**Computed minimum direct gap and electron affinity for a set of films with (001) faces**

For 10 films with (001) faces, the minimum direct gap and electron affinity were calculated with PBE in CP2K and are given in the table. The crystal structures were relaxed beforehand with PBEsol.

| crystal | crystal structure | film | minimum direct gap (eV) | electron affinity (eV) |
|---|---|---|---|---|
| PbI2(001) | rutile | 11.8 Å | 1.976 | 4.006 |
| PdPtTe4(001) | P2_1/c | 6.6 Å | 0.413 | 4.080 |
| RbLiF2(001) | C2/c | 11.6 Å | 5.216 | 0.793 |
| ZnP2(001) | P4_32_12 | 13.8 Å | 1.800 | 3.487 |
| Al2O3(001) | C2/m | 5.5 Å | 3.052 | 3.752 |
| TiO2(001) | I4_1/amd | 11.9 Å | 1.776 | 4.809 |
| Ca2VN3(001) | C2/c | 5.7 Å | 1.567 | 2.741 |
| MgZr2O5(001) | Cmcm | 15.6 Å | 4.052 | 1.479 |
| HfSe2(001) | P2_1/c | 9.7 Å | 1.096 | 4.241 |
| HfTiO4(001) | C2/m | 21.6 Å | 2.801 | 3.634 |

Electron affinity and minimum direct gap tend to move in opposite directions in this table. The tendency fails for PbI2(001) and Ca2VN3(001). Although PbI2(001) has the larger electron affinity (4.006 eV against 2.741 eV), its minimum direct gap is larger (1.976 eV against 1.567 eV). Al2O3(001) has a larger electron affinity than ZnP2(001) (3.752 eV against 3.487 eV), yet a larger minimum direct gap (3.052 eV against 1.800 eV). This pair is a further exception. Of all entries, RbLiF2(001) has the largest minimum direct gap, at 5.216 eV, and PdPtTe4(001) the smallest, at 0.413 eV.